Table: gap between filled and empty levels and defect formation energy of point defects in crystals that contain germanium

Each row of the table is one of 7 point defects in crystals that contain germanium. The columns hold gap between filled and empty levels and defect formation energy, and these were computed in VASP with r2SCAN.

```
crystal      crystal structure                                               defect  gap between filled and empty levels (eV)  defect formation energy (eV)
Si9Ge                       Cm           Si vacancy (site 2 of 9), cell of 29 atoms                                     0.000                          4.14
Si5Ge7                      Pm           Ge vacancy (site 5 of 7), cell of 23 atoms                                     0.000                          3.26
Ge4SnTe3Se2                 Cm           Te vacancy (site 1 of 3), cell of 29 atoms                                     0.371                          2.35
Si5Ge3                    Amm2                     H interstitial, cell of 33 atoms                                     0.000                          1.63
CuAgHgGeTe4                I-4                  Te-on-Ge antisite, cell of 32 atoms                                     0.000                          1.45
Ge4Te3S                     Pm  Ge vacancy (next to 1 S and 5 Te), cell of 31 atoms                                     0.000                          0.36
SiGe2Sn                  P-4m2                  Sn-on-Ge antisite, cell of 32 atoms                                     0.203                          0.30
```

Knowing the gap between filled and empty levels of a crystal here tells us little about its defect formation energy. The two are not clearly related. For the defect formation energy, the two ends of the range are the Si vacancy in Si9Ge and the Sn-on-Ge antisite in SiGe2Sn. The Si vacancy in Si9Ge sits at the top with 4.14 eV, and the Sn-on-Ge antisite in SiGe2Sn sits at the bottom with 0.30 eV.